Computed shear modulus, elastic constant C13 and elastic constant C33 of crystals that contain carbon

Here are the shear modulus, elastic constant C13 and elastic constant C33 for 11 crystals that contain carbon. All values were calculated with PET-OMat-S, using UPET.

```
crystal    structure  shear modulus (GPa)  C13 (GPa)  C33 (GPa)
Hf6AlSiC4      P-6m2                  116         92      317.5
MgSb2C2        P-3m1                   20         −1        5.7
LiAlC2O6         R-3                   48         16      117.4
TiWCN             P3                  136        125      569.7
Zr2TaC      P6_3/mmc                   54         81      254.8
V5CN4           I4/m                  144        157      616.0
Hf2WMo2C5       R-3m                  163        206      456.6
V8Al2C3N3       P3m1                  145        126      381.0
Zr2NbCN2       P-3m1                  149        165      400.7
TiAlWC        P6_3mc                  113        100      330.9
FeBC          P6_3mc                  113         −1      199.0
```

Crystals with a higher elastic constant C13 mostly have a higher shear modulus as well. LiAlC2O6 and FeBC go against this. The elastic constant C13 of LiAlC2O6 is higher (16 GPa against −1 GPa), but its shear modulus is lower than that of FeBC (48 GPa against 113 GPa). Taking the 4 crystals that contain nitrogen on their own, their shear modulus averages 144 GPa, against 90 GPa for the rest.